Degree of spin polarisation near the Fermi level, maximum atomic spin moment, volume per atom and band gap of crystals of space group R32 that contain oxygen

For 6 crystals of space group R32 that contain oxygen I calculated the degree of spin polarisation near the Fermi level, maximum atomic spin moment, volume per atom and band gap with PBE, running the calculations in VASP. The table lists the results.

\begin{tabular}{lrrrr}
\hline
crystal & degree of spin polarisation (\%) & max. spin moment of an atom (μB) & volume per atom (Å³) & band gap (eV) \\
\hline
LaNi2BO6 & 55.27 & 0.670 & 10.4 & 0.0 \\
BaHfFe2O6 & 45.68 & 3.123 & 11.9 & 0.0 \\
CaHfRu2O6 & 65.37 & 0.745 & 11.2 & 0.0 \\
LaCo2BO6 & 67.45 & 1.948 & 10.5 & 0.0 \\
LaFe2SbO6 & 55.67 & 2.869 & 11.6 & 0.0 \\
SrHfFe2O6 & 67.14 & 2.684 & 11.1 & 0.0 \\
\hline
\end{tabular}

Of all the crystals here, BaHfFe2O6 has the largest volume per atom (11.9 Å³) and LaNi2BO6 the smallest volume per atom (10.4 Å³). I see a tendency for crystals with a larger volume per atom to have a larger maximum atomic spin moment too, with some exceptions. CaHfRu2O6 has a larger volume per atom than LaCo2BO6 (11.2 Å³ against 10.5 Å³), yet its maximum atomic spin moment is smaller (0.745 μB against 1.948 μB). Averaged over the 3 crystals that contain iron, the volume per atom is 11.5 Å³. For the rest it is 10.7 Å³.

These results do not establish that all of the crystals can be produced. Some of them have so far only been described on paper.